For 6 films with (11-20) faces I calculated the work function and density of states near the Fermi level with MS2, using GPAW 26.7.0, and the following table sets out the results. The geometries used here come from an earlier relaxation with PBE, which is a different method.

| crystal | crystal structure | film | work function (eV) | DOS within 0.2 eV of the Fermi level (states/eV per atom) |
|---|---|---|---|---|
| W6Mo(11-20) | R-3 | 11.9 Å | 4.5 | 0.7 |
| ZnSiAsP(11-20) | R3m | 9.7 Å | 4.9 | 0.2 |
| TiSiN2(11-20) | R-3m | 8.3 Å | 4.3 | 0.3 |
| ZrTaCN(11-20) | R3m | 4.8 Å | 3.6 | 0.5 |
| PdSe(11-20) | NiAs type | 3.9 Å | 4.8 | 0.9 |
| VB2(11-20) | P6/mmm | 9.0 Å | 5.1 | 0.4 |

At one end of the range in density of states near the Fermi level stands PdSe(11-20) with 0.9 states/eV per atom, at the other ZnSiAsP(11-20) with 0.2 states/eV per atom. A plot of work function against density of states near the Fermi level for these crystals would show no clear trend.